# Table of maximum gap near the Fermi level and defect formation energy for point defects in crystals that contain oxygen

For 6 point defects in crystals that contain oxygen, the table gives the maximum gap near the Fermi level and defect formation energy as calculated with HSE06 in the unnamed plane-wave code.

```
crystal      crystal structure                                               defect  max. gap near the Fermi level (eV)  defect formation energy (eV)
SrW2O6                    C2/m            O vacancy (site 1 of 2), cell of 26 atoms                                1.44                           5.5
ScZn3GaO6                  R3m            O vacancy (site 3 of 6), cell of 32 atoms                                1.76                           4.5
SrRuTeO6                  P312                    Te interstitial, cell of 28 atoms                                1.21                           4.3
Sr3GeO5                  P-43m                     O interstitial, cell of 37 atoms                                4.01                          -0.2
Ca2PtO4                   Pbam  O vacancy (next to 4 Ca and 1 Pt), cell of 27 atoms                                2.39                           3.6
Y3Sc2Al3O12              Ia-3d                  Sc-on-Al antisite, cell of 80 atoms                                6.28                          -0.5
```

We find the largest maximum gap near the Fermi level for the Sc-on-Al antisite in Y3Sc2Al3O12, at 6.28 eV, and the smallest maximum gap near the Fermi level for the Te interstitial in SrRuTeO6, at 1.21 eV. The defect formation energy and the maximum gap near the Fermi level mostly move in opposite directions in this table. The tendency fails for the O vacancy in SrW2O6 against the Te interstitial in SrRuTeO6: the defect formation energy of the O vacancy in SrW2O6 is higher (5.5 eV versus 4.3 eV), and still its maximum gap near the Fermi level is larger (1.44 eV versus 1.21 eV).

All defects here carry no charge. We compute their energies for atoms exchanged with the pure elements.